**Calculated minimum direct gaps of crystals of three elements**

In Quantum ESPRESSO 7.5, with PBEsol, the minimum direct gaps were calculated for 8 crystals of three elements, and the table reports the results. The column of mean atomic mass needs no calculation, since it follows from the formula.

\begin{tabular}{lrr}
\hline
crystal & minimum direct gap (eV) & mean atomic mass (u) \\
\hline
HfSi5C6 (P3m1) & 1.1 & 33 \\
BaMg2N2 (P-3m1) & 1.3 & 43 \\
BaTiO3 (C222\_1) & 2.0 & 47 \\
SrAl2Se4 (Cccm) & 3.0 & 65 \\
Sn2IF3 (Cmcm) & 2.4 & 70 \\
Al4BiSb3 (Cm) & 0.7 & 85 \\
Zn3BeTe4 (P3m1) & 1.6 & 89 \\
Rb2Pt3S4 (Fmmm) & 1.4 & 98 \\
\hline
\end{tabular}

The minimum direct gap ranges from 0.7 eV for Al4BiSb3 to 3.0 eV for SrAl2Se4. For these crystals, knowing the minimum direct gap says little about the mean atomic mass.